Calculated values of work function and density of states near the Fermi level are given for 9 films with (11-20) faces. All calculations were carried out in VASP at the r2SCAN level. These calculations start from structures relaxed with a different method, PBEsol.

```
crystal        crystal structure    film  work function (eV)  DOS within 0.2 eV of the Fermi level (states/eV per atom)
AlNi(11-20)                 P3m1   4.1 Å                 4.4                                                      0.882
TaVC(11-20)                 P3m1   7.5 Å                 3.5                                                      0.694
NiTeSe(11-20)               P3m1   5.6 Å                 5.0                                                      0.633
NiMoP2(11-20)           P6_3/mmc   6.6 Å                 4.9                                                      0.498
Hf4CN3(11-20)               R-3m   4.8 Å                 3.5                                                      0.491
ZrAs(11-20)             P6_3/mmc   3.8 Å                 4.6                                                      0.483
TiNbN2(11-20)              P-6m2   7.3 Å                 4.1                                                      0.457
WSiC2(11-20)                P3m1   7.7 Å                 4.6                                                      0.334
GaSbP6(11-20)                R3m  10.9 Å                 4.8                                                      0.163
```

No tendency linking the work function to the density of states near the Fermi level could be identified from these data. Averaged over the 3 crystals that contain nickel, the density of states near the Fermi level is 0.671 states/eV per atom. For the remaining crystals the mean is 0.437 states/eV per atom. The densities of states near the Fermi level range from 0.163 states/eV per atom for GaSbP6(11-20) to 0.882 states/eV per atom for AlNi(11-20).